Density, volume per atom and shortest interatomic distance results for crystals that contain oxygen

All values in this table were calculated with PBE, using the unnamed plane-wave code. It covers the density, volume per atom and shortest interatomic distance of 6 crystals that contain oxygen.

| crystal | density (g/cm³) | volume per atom (Å³) | shortest distance (Å) |
|---|---|---|---|
| Li2O (antifluorite) | 2.0 | 8.2 | 2.00 |
| HfO2 (P4_2/nmc) | 10.2 | 11.4 | 2.07 |
| PbZrO3 (R3c) | 7.8 | 14.8 | 2.05 |
| ZrO2 (P2_1/c) | 5.7 | 12.0 | 2.06 |
| PbO2 (rutile) | 8.9 | 14.8 | 2.21 |
| LaAlO3 (cubic perovskite) | 6.4 | 11.1 | 1.91 |

The density ranged from 2.0 g/cm³ for Li2O to 10.2 g/cm³ for HfO2. Crystals with a higher density generally had a larger shortest interatomic distance as well. The trend did not hold for HfO2 compared with PbO2. Although HfO2 had the higher density (10.2 g/cm³ versus 8.9 g/cm³), its shortest interatomic distance (2.07 Å) was smaller than that of PbO2 (2.21 Å).